**Computed formation energy, birefringence and refractive index of crystals of space group I4_1/a**

The values below were calculated, not measured. They cover formation energy, birefringence and refractive index for 14 crystals of space group I4_1/a and were obtained with PBEsol in the unnamed plane-wave code.

| crystal | formation energy (eV/atom) | birefringence, extraordinary less ordinary index | long-wavelength refractive index |
|---|---|---|---|
| ZrHfO4 | -3.509 | -0.122 | 2.320 |
| HfTiO4 | -3.329 | -0.191 | 2.417 |
| LaNbO4 | -3.203 | -0.050 | 2.184 |
| LuNbO4 | -3.199 | -0.079 | 2.245 |
| ScNbO4 | -3.129 | -0.132 | 2.392 |
| YVO4 | -3.071 | -0.100 | 2.252 |
| ScVO4 | -2.929 | -0.174 | 2.478 |
| ThGeO4 | -2.838 | 0.004 | 2.122 |
| BaWO4 | -2.700 | 0.003 | 1.884 |
| HfGeO4 | -2.667 | -0.065 | 2.181 |
| LuSbO4 | -2.374 | -0.055 | 2.195 |
| MgMoO4 | -2.278 | 0.012 | 2.148 |
| NbBiO4 | -2.163 | -0.142 | 2.543 |
| Li4HN | -0.426 | -0.142 | 2.307 |

No clear relation between refractive index and formation energy was found in this table. Of the crystals listed, Li4HN had the highest formation energy, -0.426 eV/atom, and ZrHfO4 the lowest formation energy, -3.509 eV/atom. The refractive index was almost equal for ZrHfO4 and Li4HN, at 2.320 and 2.307, while the formation energy differed clearly, at -3.509 eV/atom and -0.426 eV/atom.